# Calculated elastic constant C33 and density for crystals that contain carbon

The following table collects the elastic constant C33 and density for 12 crystals that contain carbon. Every entry comes from a calculation with PBEsol in VASP. Some of the crystals in this list exist only on paper. Calculations of this kind do not settle whether all of them can be made.

```
crystal             C33 (GPa)  density (g/cm³)
InSiCN (P3m1)           422.3             5.59
NaC (I4_1/acd)           56.4             1.65
Ge2C (I4_1/amd)         191.2             5.76
VInC2 (P6_3mc)          232.7             5.78
V2SnC (P6_3/mmc)        271.2             7.34
KSrCO3F (P-6m2)         107.7             3.06
Mn6ZnGeC2 (P4/mmm)      347.2             7.64
Hf2TaC2N (P3m1)         510.6            13.80
Nb6C5N (P-31m)          593.9             8.04
NbWC (P4/nmm)           551.9            12.41
V2AlC (R-3m)            328.3             4.90
NbSi2C3 (P3m1)          428.6             4.43
```

Reading down the elastic constant C33 column, Nb6C5N has the highest value at 593.9 GPa, and NaC has the lowest at 56.4 GPa. Now compare elastic constant C33 with density. On the whole, the crystals with a higher elastic constant C33 are also the ones whose density is higher. A departure from this is found for NbSi2C3 and VInC2. Although the elastic constant C33 of NbSi2C3 is higher (428.6 GPa versus 232.7 GPa), its density is lower (4.43 g/cm³ versus 5.78 g/cm³). The mean elastic constant C33 is 524.8 GPa for the 3 crystals that contain niobium and 274.2 GPa for those that do not.